### Calculated formation energies of crystals that contain titanium

The following table covers 10 crystals that contain titanium. The formation energies given there were calculated in VASP with r2SCAN. The mean atomic mass follows from the formula alone and was not calculated.

\begin{tabular}{lrrr}
\hline
crystal & structure & formation energy (eV/atom) & mean atomic mass (u) \\
\hline
Ti3Pb & P6\_3/mmc & -0.1205 & 87.7 \\
ZrTi3Re8 & P3m1 & -0.3057 & 143.7 \\
Ti4Al3 & P6\_3/m & -0.3691 & 38.9 \\
TiMoN2 & R-3m & -1.1188 & 43.0 \\
Hf3Ti3Mo2N4 & C2 & -1.1637 & 77.2 \\
Ti5S4 & I4/m & -1.4265 & 40.8 \\
Ti3VCN3 & P4mm & -1.5713 & 31.1 \\
Ti4VN5 & Immm & -1.8178 & 31.2 \\
TiGeO4 & P-42\_1m & -2.5720 & 30.7 \\
Sr2ZrTiO6 & I4/m & -3.5583 & 41.0 \\
\hline
\end{tabular}

The mean atomic mass and the formation energy tend to rise together: crystals with a higher mean atomic mass mostly show a higher formation energy. This does not hold for Sr2ZrTiO6 and Ti3VCN3. The mean atomic mass of Sr2ZrTiO6 is higher, at 41.0 u against 31.1 u, but its formation energy is lower, at -3.5583 eV/atom against -1.5713 eV/atom.